Computed volume per atom and density of selected crystals of space group Pm-3m

This table collects calculated volume per atom and density for 9 crystals of space group Pm-3m. The calculations were carried out in VASP with PBE.

| crystal | volume per atom (Å³) | density (g/cm³) |
|---|---|---|
| AlH7 | 13.2 | 0.5 |
| Mg3BeS | 21.8 | 1.7 |
| Si6I | 27.7 | 2.5 |
| B6Br | 10.9 | 3.2 |
| BiCl3O | 31.4 | 3.5 |
| CsV3Ag | 29.1 | 4.5 |
| Zn6Bi | 30.4 | 4.7 |
| SnPb3Se4 | 29.5 | 7.4 |
| Tl | 34.3 | 9.9 |

Broadly speaking, the density and the volume per atom rise together, though there are some exceptions. B6Br and Mg3BeS are a case where the tendency fails, since B6Br has the higher density (3.2 g/cm³ compared with 1.7 g/cm³) but a volume per atom that is smaller (10.9 Å³ compared with 21.8 Å³). Another case that does not fit is SnPb3Se4 against BiCl3O. Although SnPb3Se4 has the higher density, at 7.4 g/cm³ rather than 3.5 g/cm³, its volume per atom of 29.5 Å³ is smaller than the 31.4 Å³ calculated for BiCl3O. The density of a crystal can be found by dividing its mean atomic mass by its volume per atom. If the mass is in u and the volume in Å³, the result is multiplied by 1.6605 to convert it to g/cm³. The density ranges from 0.5 g/cm³ for AlH7 up to 9.9 g/cm³ for Tl.